Lattice parameter c and volume per atom for a set of crystals of space group P31m that contain sulfur

This table holds calculated lattice parameter c and volume per atom for 6 crystals of space group P31m that contain sulfur. The calculations used SevenNet-0 and were run in SevenNet.

| crystal | c (Å) | volume per atom (Å³) |
|---|---|---|
| Hg6Te3SeS2 | 7.412 | 32.6 |
| Cd6Te3SeS2 | 7.323 | 31.7 |
| Zn6Te3SeS2 | 6.797 | 25.4 |
| Mg3ZnCd2Se3S3 | 6.794 | 25.4 |
| Mg3Zn2CdSe3S3 | 6.689 | 24.3 |
| Pb6Te3SeS2 | 6.596 | 40.5 |

Knowing the volume per atom of a crystal here says little about its lattice parameter c. Consider Zn6Te3SeS2 6.797 Å, Cd6Te3SeS2 7.323 Å, Hg6Te3SeS2 7.412 Å. Only one element differs, moving down a group, and the lattice parameter c rises throughout.